Longitudinal speed of sound, transverse speed of sound and volume per atom of crystals of space group Pm-3m

Below are 14 crystals of space group Pm-3m. For each, longitudinal speed of sound, transverse speed of sound and volume per atom were calculated with PET-OMAD-S, using UPET 0.3.1.

| crystal | longitudinal speed of sound (km/s) | transverse speed of sound (km/s) | volume per atom (Å³) |
|---|---|---|---|
| Ti3GaN4 | 9.6 | 5.52 | 9.36 |
| Mg3CdO4 | 7.5 | 4.27 | 10.62 |
| Ca4SeO3 | 6.7 | 4.08 | 17.08 |
| LiNi3H4 | 6.9 | 3.89 | 6.10 |
| Zr4AsN3 | 6.8 | 3.80 | 14.04 |
| Ca4SeS3 | 6.0 | 3.57 | 23.06 |
| Sc3GaSi | 5.9 | 3.47 | 23.70 |
| Ca4Se3S | 5.2 | 3.07 | 24.52 |
| Y3ScS4 | 5.8 | 3.06 | 19.62 |
| Sr3SbN | 4.7 | 3.00 | 27.01 |
| Ba3CdO4 | 4.6 | 2.56 | 19.23 |
| Si4GeSn3 | 4.5 | 2.32 | 20.69 |
| Na3LiBr4 | 3.5 | 2.00 | 24.72 |
| Cd8CuPt3 | 3.2 | 1.06 | 20.80 |

Ti3GaN4 has the highest transverse speed of sound in the table, 5.52 km/s. The lowest transverse speed of sound belongs to Cd8CuPt3, with 1.06 km/s. Crystals with a higher longitudinal speed of sound mostly have a higher transverse speed of sound as well. LiNi3H4 and Ca4SeO3 break the trend. The longitudinal speed of sound is higher for LiNi3H4 (6.9 km/s) than for Ca4SeO3 (6.7 km/s). The transverse speed of sound is lower for LiNi3H4 (3.89 km/s) than for Ca4SeO3 (4.08 km/s). For the 3 crystals that contain nitrogen, the transverse speed of sound averages 4.11 km/s. For the remaining crystals it averages 3.03 km/s.